The table gives calculated values of the density of states near the Fermi level, volume per atom and density for 17 crystals of the CsCl type. The calculations were done in GPAW 26.7.0 with MS2.

| crystal | DOS within 0.2 eV of the Fermi level (states/eV per atom) | volume per atom (Å³) | density (g/cm³) |
|---|---|---|---|
| BaHg | 0.715 | 35.739 | 7.9 |
| TiRu | 0.226 | 14.374 | 8.6 |
| YP | 0.368 | 20.824 | 4.8 |
| PtRu | 1.325 | 14.481 | 17.0 |
| ZrRu | 0.259 | 17.128 | 9.3 |
| TaRu | 1.518 | 15.523 | 15.1 |
| TiMo | 1.772 | 15.621 | 7.6 |
| SrHg | 0.639 | 31.239 | 7.7 |
| AlCu | 0.309 | 12.912 | 5.8 |
| CaHg | 0.545 | 26.532 | 7.5 |
| ScCu | 0.662 | 16.900 | 5.3 |
| AlNi | 0.418 | 11.736 | 6.1 |
| LiPb | 0.327 | 21.493 | 8.3 |
| LaMg | 0.984 | 30.584 | 4.4 |
| MnAu | 0.446 | 16.206 | 12.9 |
| LuAu | 0.468 | 21.005 | 14.7 |
| YSb | 0.824 | 26.687 | 6.6 |

No clear tendency links the volume per atom to the density in these results. In a crystal, density equals the average mass of an atom divided by the volume each atom occupies. Using u for mass and Å³ for volume, a factor of 1.6605 converts this ratio to g/cm³. The series CaHg 7.5 g/cm³, SrHg 7.7 g/cm³, BaHg 7.9 g/cm³ changes only one element, which moves down a group of the periodic table. The density increases at each step. PtRu has the highest density in the table (17.0 g/cm³), while the lowest density belongs to LaMg (4.4 g/cm³). The mean density is 12.5 g/cm³ for the 4 crystals that contain ruthenium and 7.7 g/cm³ for the others.